Calculations with TPSS in VASP supplied the band gaps for the 6 crystals of space group Cm that contain nitrogen listed here. The mean atomic mass is included for reference. It depends only on the formula and not on any calculation.

```
crystal	band gap (eV)	mean atomic mass (u)
In3AsPN	0.00	77.4
GaIn2N3	0.00	56.9
Zr3Hf3CN5	0.00	74.3
AlIn3N4	0.24	53.4
Y2GaN3	1.21	48.3
Al2AsN	1.46	35.7
```

Those 3 crystals that contain indium average 0.08 eV in band gap, while the remaining ones average 0.89 eV. Crystals with a larger band gap tend, on the whole, to have a lower mean atomic mass.